For 11 crystals of space group R3m, density of states near the Fermi level and net spin moment per atom were calculated with PBEsol in VASP and are tabulated below.

| crystal | DOS within 0.2 eV of the Fermi level (states/eV per atom) | net moment per atom (μB) |
|---|---|---|
| Al3CoCu3 | 0.496 | 0.1 |
| HfTiWC | 1.210 | 0.1 |
| CoNi4AgSn2 | 0.950 | 0.1 |
| V2Ga2Fe3Co | 0.692 | 0.1 |
| V2Mn3Ga2Co | 0.489 | 0.2 |
| NbCrCN | 0.408 | 0.5 |
| CoCuPt2 | 0.857 | 0.6 |
| LaZnFeO4 | 0.367 | 0.6 |
| CrCdTe2 | 0.497 | 1.0 |
| FeCoPt2 | 1.155 | 1.3 |
| Fe2CoNi2 | 1.141 | 1.6 |

Crystals that contain iron (4 in total) average 0.9 μB in net spin moment per atom, the others 0.4 μB. Here the density of states near the Fermi level does not follow the net spin moment per atom in any evident way.